### Data on electron affinity, surface energy and ionisation energy for films that contain tin

Using Quantum ESPRESSO at the PBEsol level, we calculated the electron affinity, surface energy and ionisation energy of 8 films that contain tin. The table summarizes the results.

```
crystal	crystal structure	film	electron affinity (eV)	surface energy (J/m²)	ionisation energy (eV)
Sn4PbSe5(110)	I4/mmm	12.0 Å	3.697	0.168	4.1
SnTe(001)	rock salt	15.7 Å	3.909	0.261	4.1
GeSn2C(11-20)	R3m	5.8 Å	4.212	0.413	4.4
CdSnTe2(11-20)	R-3m	8.7 Å	4.396	0.320	4.4
Ca2ZrSnS6(010)	P2_1/c	3.5 Å	4.437	0.754	5.4
ZnSnP2(110)	I-42d	7.9 Å	4.539	0.800	5.2
HgSnN2(11-20)	R3m	5.4 Å	5.004	0.897	5.1
SrMoSnO6(11-20)	P312	5.3 Å	5.528	0.745	7.2
```

A higher ionisation energy mostly goes with a larger electron affinity. Compared with HgSnN2(11-20), Ca2ZrSnS6(010) has a higher ionisation energy, 5.4 eV against 5.1 eV, and nevertheless a smaller electron affinity, 4.437 eV against 5.004 eV.